Density of states near the Fermi level and work function: results for films with (11-20) faces

For 17 films with (11-20) faces, density of states near the Fermi level and work function were calculated with PBEsol using VASP 6.6.1. The results are listed below. Structural relaxation was done separately, with PBE, before these runs.

| crystal | crystal structure | film | DOS within 0.2 eV of the Fermi level (states/eV per atom) | work function (eV) |
|---|---|---|---|---|
| Rh(11-20) | hcp | 8.2 Å | 1.643 | 4.7 |
| CdNiSe2(11-20) | R3m | 8.2 Å | 0.779 | 5.1 |
| NbVN2(11-20) | P3m1 | 9.3 Å | 0.755 | 3.9 |
| PdPtSbI(11-20) | P3m1 | 4.2 Å | 0.651 | 4.5 |
| Nb2C(11-20) | CdI2 type | 7.8 Å | 0.638 | 3.4 |
| HfNbC2(11-20) | P-6m2 | 9.6 Å | 0.617 | 3.7 |
| In3NiAg(11-20) | P3m1 | 4.6 Å | 0.587 | 4.2 |
| AuPdSn2(11-20) | P-3m1 | 8.5 Å | 0.545 | 4.5 |
| TaVC2(11-20) | R-3m | 9.2 Å | 0.487 | 4.2 |
| In2SbP(11-20) | R-3m | 8.0 Å | 0.422 | 4.2 |
| NbN(11-20) | NiAs type | 10.4 Å | 0.413 | 3.9 |
| MoP(11-20) | WC type | 4.9 Å | 0.399 | 4.8 |
| Ag2Au5Pd3(11-20) | – | 7 Å, Ag at the surface | 0.397 | 4.9 |
| Al3Ir(11-20) | P6_3/mmc | 4.3 Å | 0.344 | 4.6 |
| LuSi2(11-20) | P6/mmm | 10.2 Å | 0.336 | 3.9 |
| MgB2(11-20) | P6/mmm | 6.2 Å | 0.314 | 4.4 |
| Be(11-20) | hcp | 6.8 Å | 0.117 | 4.1 |

Across these crystals, work function and density of states near the Fermi level vary without a clear connection.